Crystals that contain bromine: minimum direct gap, minimum optical phonon frequency, shear modulus and bulk modulus

The following table collects minimum direct gap, minimum optical phonon frequency, shear modulus and bulk modulus for 8 crystals that contain bromine. These are calculated values, obtained with PBE using GPAW.

```
crystal           minimum direct gap (eV)  min. optical phonon at Γ (cm⁻¹)  shear modulus (GPa)  bulk modulus (GPa)
Rb4Br3Cl (Pm-3m)                     4.32                            33.54                 6.65                12.5
Cs5RbBr6 (P2/m)                      4.22                            24.97                 6.64                12.5
Cs2SnBr6 (Fm-3m)                     1.46                            22.22                 4.04                 7.7
CuBr (wurtzite)                      0.44                            34.17                11.56                42.4
Cs2BrCl (C2/m)                       4.44                            34.05                 5.62                11.3
Cu2IBr (Pmc2_1)                      0.76                            32.61                12.91                39.7
CsTlBrCl (P4mm)                      2.94                            22.07                 4.56                10.9
KInBr2 (P-3m1)                       2.72                            28.15                 6.06                15.1
```

- Of all the crystals listed, CuBr has the highest bulk modulus, at 42.4 GPa. The lowest bulk modulus belongs to Cs2SnBr6, at 7.7 GPa.
- Crystals with a higher bulk modulus tend to have a higher shear modulus as well.
- We should not read too much into this tendency. For KInBr2 the bulk modulus is 15.1 GPa and for Rb4Br3Cl it is 12.5 GPa, so KInBr2 has the higher bulk modulus. Its shear modulus, however, is lower, at 6.06 GPa against 6.65 GPa.
- The mean bulk modulus is 10.6 GPa for the 4 crystals that contain caesium, and 27.4 GPa for those that do not.